The table below lists the density of states near the Fermi level, density and volume per atom of 9 crystals of three elements, all calculated with PW91 in ABINIT.

| crystal | structure | DOS within 0.2 eV of the Fermi level (states/eV per atom) | density (g/cm³) | volume per atom (Å³) |
|---|---|---|---|---|
| LuAuSn | half-Heusler | 0.08 | 11.056 | 24.56 |
| MgCuSb | half-Heusler | 0.15 | 5.717 | 20.30 |
| AlAgTe2 | P-3m1 | 0.17 | 6.370 | 25.42 |
| MgCuBi | half-Heusler | 0.20 | 7.412 | 22.17 |
| MgCuSn | half-Heusler | 0.35 | 5.648 | 20.24 |
| WSiC2 | R3m | 0.39 | 8.328 | 11.76 |
| MoSiC2 | R3m | 0.40 | 5.245 | 11.72 |
| TiWSi2 | P-6m2 | 0.46 | 7.930 | 15.07 |
| TiMoSi2 | P-6m2 | 0.50 | 5.513 | 15.06 |

On the whole, the volume per atom was smaller where the density of states near the Fermi level was higher, although the tendency was not strict. The tendency did not hold for TiWSi2 and WSiC2. Although the density of states near the Fermi level of TiWSi2 was higher (0.46 states/eV per atom, compared with 0.39 states/eV per atom), its volume per atom came out larger (15.07 Å³, compared with 11.76 Å³). The volume per atom ranged from 11.72 Å³ for MoSiC2 to 25.42 Å³ for AlAgTe2, so these two crystals had the smallest and the largest volume per atom in the set.